None of the numbers below were measured. The mean nearest-neighbour distance and longitudinal speed of sound of these 13 crystals that contain silicon were calculated with GFN1-xTB in tblite 0.8.0.

| crystal | mean nearest-neighbour distance (Å) | longitudinal speed of sound (km/s) |
|---|---|---|
| Si5GeSn2 (Cmm2) | 2.451 | 5.341 |
| Co2Ni2Si3Ge (Pm) | 2.341 | 5.516 |
| TaSi5C6 (P3m1) | 1.939 | 8.336 |
| Si9Sn (R3m) | 2.426 | 6.947 |
| Si2SnN4 (Imma) | 1.846 | 8.682 |
| Si3Ge5Sn4 (Cm) | 2.482 | 4.568 |
| Si2PbN4 (Imma) | 1.884 | 7.063 |
| Co3RhSi4 (R3) | 2.401 | 6.300 |
| Si4GeSn3 (P2) | 2.476 | 4.672 |
| Si5Sn (P2_1/m) | 2.422 | 6.614 |
| Si2Ge3Sn (Cc) | 2.469 | 5.204 |
| ZrSi5N8 (Pm) | 1.774 | 8.108 |
| Si2Sn (P3m1) | 2.490 | 5.284 |

Of all the crystals here, Si2SnN4 has the highest longitudinal speed of sound (8.682 km/s) and Si3Ge5Sn4 the lowest (4.568 km/s). The longitudinal speed of sound generally moves against the mean nearest-neighbour distance. Crystals with a larger mean nearest-neighbour distance mostly show a lower longitudinal speed of sound, even if not all of them do. Compare Si9Sn with Co2Ni2Si3Ge. Si9Sn has a larger mean nearest-neighbour distance, 2.426 Å against 2.341 Å, and still its longitudinal speed of sound, at 6.947 km/s, is higher than that of Co2Ni2Si3Ge, at 5.516 km/s. The 5 crystals that contain germanium have a mean longitudinal speed of sound of 5.060 km/s, compared with 7.167 km/s for the rest.